On the minimum direct gap and effective electron mass of crystals of two elements

In the table that follows, 8 crystals of two elements are listed together with their minimum direct gap and effective electron mass, as calculated with PBEsol in Quantum ESPRESSO 7.5.

| crystal | minimum direct gap (eV) | electron mass (mₑ) |
|---|---|---|
| KN3 (R-3m) | 4.55 | 1.1 |
| YF3 (Fm-3m) | 6.20 | 0.8 |
| In5Cl9 (R-3c) | 2.61 | 0.5 |
| SnO2 (C222_1) | 2.19 | 0.5 |
| RbBr (rock salt) | 4.23 | 0.4 |
| ZrC (P6_3mc) | 0.66 | 0.3 |
| AlN (wurtzite) | 4.08 | 0.3 |
| ZnS (P3m1) | 2.10 | 0.2 |

The effective electron mass and the minimum direct gap are broadly related in the same sense, a larger effective electron mass usually going with a larger minimum direct gap. An exception is provided by SnO2 and AlN. The effective electron mass is larger for SnO2, at 0.5 mₑ compared with 0.3 mₑ, yet the minimum direct gap of SnO2 is smaller, at 2.19 eV compared with 4.08 eV. Of all entries, the minimum direct gap of YF3 is the largest, with 6.20 eV. The minimum direct gap of ZrC is the smallest, with 0.66 eV.